For 9 crystals that contain selenium, the following table gives the minimum optical phonon frequency and elastic constant C13. All values were calculated with PBE+D3(BJ), using the unnamed code.

```
crystal      min. optical phonon at Γ (cm⁻¹)  C13 (GPa)
Ga2In2TeSe3                            19.49      12.81
Ga3InTe2Se2                            20.04      13.61
Zr4Te3Se3S2                            13.93      19.93
Ge3SeS5                                25.02      13.44
ScInSe3                                17.29      16.58
Zr2Se3S                                29.66       9.84
ZrHf2Se5S                              20.29       8.90
Hf4SeS7                                57.50       7.94
Ga2Tl2TeSe3                            19.47      16.02
```

There is a tendency for elastic constant C13 and minimum optical phonon frequency to run in opposite directions: a higher elastic constant C13 generally comes with a lower minimum optical phonon frequency. Not every pair fits, however. For Ga3InTe2Se2 and Ga2In2TeSe3 the elastic constant C13 is 13.61 GPa and 12.81 GPa, and the minimum optical phonon frequency is 20.04 cm⁻¹ and 19.49 cm⁻¹, so the higher elastic constant C13 here goes with the higher minimum optical phonon frequency. Looking down the column for minimum optical phonon frequency, we find the highest value for Hf4SeS7 (57.50 cm⁻¹) and the lowest for Zr4Te3Se3S2 (13.93 cm⁻¹).